**Outward shift of the neighbours, maximum shift of a host atom and gap between filled and empty levels of point defects in crystals that contain niobium**

Listed here are 6 point defects in crystals that contain niobium together with their outward shift of the neighbours, maximum shift of a host atom and gap between filled and empty levels, each obtained from a PBEsol calculation in the unnamed plane-wave code.

| crystal | crystal structure | defect | mean outward shift of neighbours (Å) | max. shift of a host atom (Å) | gap between filled and empty levels (eV) |
|---|---|---|---|---|---|
| K2TaNbO6 | Pmm2 | O vacancy (site 5 of 5), cell of 29 atoms | 0.3 | 0.29 | 0.00 |
| Y2TaNbO8 | C2 | Y vacancy (site 1 of 2), cell of 23 atoms | 0.2 | 0.28 | 0.00 |
| YNbGe2O8 | I-4 | Ge vacancy (site 1 of 2), cell of 23 atoms | 0.1 | 0.17 | 0.44 |
| TaNbAl2O8 | Cm | O vacancy (site 4 of 8), cell of 35 atoms | 0.0 | 0.12 | 0.90 |
| NbP | I4_1md | P-on-Nb antisite, cell of 36 atoms | 0.0 | 0.08 | 0.00 |
| TaNbO5 | Pm | Nb-on-Ta antisite, cell of 28 atoms | 0.0 | 0.03 | 1.86 |

There is a broad tendency for the maximum shift of a host atom to follow the outward shift of the neighbours, so that a larger outward shift of the neighbours mostly comes with a larger maximum shift of a host atom. No crystal here exceeds the O vacancy in K2TaNbO6 in maximum shift of a host atom, and none falls below the Nb-on-Ta antisite in TaNbO5, whose value of 0.03 Å compares with 0.29 Å for the O vacancy in K2TaNbO6.